**On the bulk modulus, shear modulus, formation energy and volume per atom of crystals of space group Imm2**

For 9 crystals of space group Imm2 I calculated the bulk modulus, shear modulus, formation energy and volume per atom with SevenNet-l3i5, using SevenNet, and the following table sets out the results.

```
crystal,bulk modulus (GPa),shear modulus (GPa),formation energy (eV/atom),volume per atom (Å³)
ZrHfNb2VN5,261,73.7,-1.279,10.99
CrPd3Rh5,209,63.7,-0.007,14.49
Al4AgAu3O8,166,63.2,-1.915,11.53
YGaCu2O4,127,41.0,-1.785,13.46
Al5Sb2As2P,61,26.7,-0.364,25.61
NiRu5Si3Ge3,242,23.2,-0.375,13.18
LiNbSO,52,19.5,-1.597,16.09
Mg7Te2Se2S3,43,17.4,-1.190,27.02
In8Sb6AsP,41,14.8,-0.133,34.41
```

As a rough rule, the higher the bulk modulus, the smaller the volume per atom, with some exceptions. Compare CrPd3Rh5 and Al4AgAu3O8. The bulk modulus is 209 GPa for CrPd3Rh5 and 166 GPa for Al4AgAu3O8, the volume per atom 14.49 Å³ and 11.53 Å³. Here the crystal with the higher bulk modulus has the larger volume per atom, contrary to the trend.